The table lists the substitution energy and distance to the site's neighbours of 6 point defects in crystals that contain silver, as calculated with LDA in the unnamed code.

| crystal | crystal structure | defect | substitution energy (eV) | mean distance to neighbours (Å) |
|---|---|---|---|---|
| Ti2Ag | I4/mmm | Mg-doped, cell of 27 atoms | 0.332 | 2.8809 |
| Cu3Ag3Sn2 | Pmm2 | Cd-doped, −0.75% biaxial strain in the (100) plane, cell of 32 atoms | 0.362 | 2.8304 |
| LiAg7 | Fm-3m | Au-doped, cell of 32 atoms | −0.187 | 2.8207 |
| Al5Ag | P2/m | B-doped, cell of 36 atoms | 1.835 | 2.7849 |
| AlAgTe2 | I-42d | In-doped, cell of 40 atoms | 0.400 | 2.7672 |
| CsAg4Se3 | P4/mmm | N-doped, cell of 32 atoms | 3.563 | 2.1122 |

Among these crystals, the substitution energy of N-doped CsAg4Se3 is the highest, at 3.563 eV. That of Au-doped LiAg7 is the lowest, at −0.187 eV. Crystals with a larger distance to the site's neighbours tend to have a lower substitution energy. An exception is found in Mg-doped Ti2Ag and Au-doped LiAg7: although the distance to the site's neighbours of Mg-doped Ti2Ag is larger (2.8809 Å against 2.8207 Å), its substitution energy is higher than that of Au-doped LiAg7 (0.332 eV against −0.187 eV). All defects considered are neutral. Their energies are given for atoms exchanged with the pure elements.